The table lists the calculated minimum optical phonon frequency, shear modulus and density of 16 crystals of space group Cm, obtained with PET-OMAD-S in UPET 0.3.1.

| crystal | min. optical phonon at Γ (cm⁻¹) | shear modulus (GPa) | density (g/cm³) |
|---|---|---|---|
| Si3Ge2Sn3C4 | 19.80 | 37 | 5.5 |
| GaInSb2 | 32.58 | 22 | 5.6 |
| CdPb4Te2Se3 | 34.40 | 23 | 8.2 |
| Ge3Sn2Te4Se | 39.12 | 22 | 6.3 |
| Na2MgSnSe3S | 46.44 | 6 | 3.3 |
| InB5Sb5As | 49.16 | 53 | 6.1 |
| AlGaIn4P6 | 53.12 | 34 | 4.4 |
| AlGa2In2P5 | 58.94 | 37 | 4.1 |
| Al2AsP | 71.04 | 39 | 3.1 |
| Al3CuAg | 85.53 | 34 | 5.6 |
| YScIn4N6 | 90.40 | 40 | 6.0 |
| Y2Al3SiSn | 92.91 | 47 | 4.7 |
| Al3Ga3AsN5 | 97.76 | 79 | 4.8 |
| Hf2TaVC2 | 113.90 | 82 | 12.1 |
| HfTiC2 | 143.16 | 160 | 9.3 |
| MgZrAl4N6 | 195.53 | 85 | 3.7 |

MgZrAl4N6 has the highest minimum optical phonon frequency in the table (195.53 cm⁻¹), and Si3Ge2Sn3C4 has the lowest minimum optical phonon frequency (19.80 cm⁻¹). Crystals with a higher minimum optical phonon frequency tend to have a higher shear modulus. One exception is Na2MgSnSe3S, whose minimum optical phonon frequency (46.44 cm⁻¹) is higher than that of Si3Ge2Sn3C4 (19.80 cm⁻¹) while its shear modulus (6 GPa) is lower than that of Si3Ge2Sn3C4 (37 GPa). For the 3 crystals that contain nitrogen, the mean minimum optical phonon frequency is 127.90 cm⁻¹, compared with 64.62 cm⁻¹ for the rest.